This table gives calculated values of the change in volume per atom and distance to the site's neighbours for 17 manganese-doped crystals, with every calculation done in UPET at the PET-OMat-S level.

```
crystal	crystal structure	defect	change in volume (%)	mean distance to neighbours (Å)
ReSi	P2_13	Mn-doped, cell of 32 atoms	-0.83	2.7092
In2Pt	antifluorite	Mn-doped, cell of 24 atoms	-0.23	2.7755
Ga3SbS4	I4/mmm	Mn-doped, cell of 32 atoms	-2.56	2.5862
PdSe2	Pa-3	Mn-doped, cell of 24 atoms	-3.45	2.4080
SiGe7	Cm	Mn-doped, cell of 32 atoms	0.41	2.4479
NiRuSi4	P4/mmm	Mn-doped, cell of 24 atoms	-1.59	2.3584
InN	wurtzite	Mn-doped, cell of 36 atoms	-1.30	2.0061
SiGe3	P3m1	Mn-doped, cell of 36 atoms	0.47	2.4463
FePd3	Cu3Au type	Mn-doped, cell of 32 atoms	0.31	2.7691
NaLiTaNbO6	R3	Mn-doped, cell of 40 atoms	-0.79	2.2653
GaAs	wurtzite	Mn-doped, cell of 36 atoms	0.09	2.4998
Sc4C3	I-43d	Mn-doped, cell of 28 atoms	-0.54	1.8611
Au	fcc	Mn-doped, cell of 27 atoms	-0.49	2.8992
ZnTe	wurtzite	Mn-doped, cell of 36 atoms	0.39	2.7160
Ni4Si3Ge	Pm	Mn-doped, cell of 32 atoms	0.24	2.5161
MgZn2O3	P3m1	Mn-doped, cell of 36 atoms	0.73	2.0736
TiAl3	I4/mmm	Mn-doped, cell of 36 atoms	-1.21	2.7912
```

Of all the crystals in the table, Mn-doped Au has the largest distance to the site's neighbours at 2.8992 Å, while Mn-doped Sc4C3 has the smallest distance to the site's neighbours at 1.8611 Å. Knowing the change in volume per atom of a crystal in this table does not give a clear indication of its distance to the site's neighbours.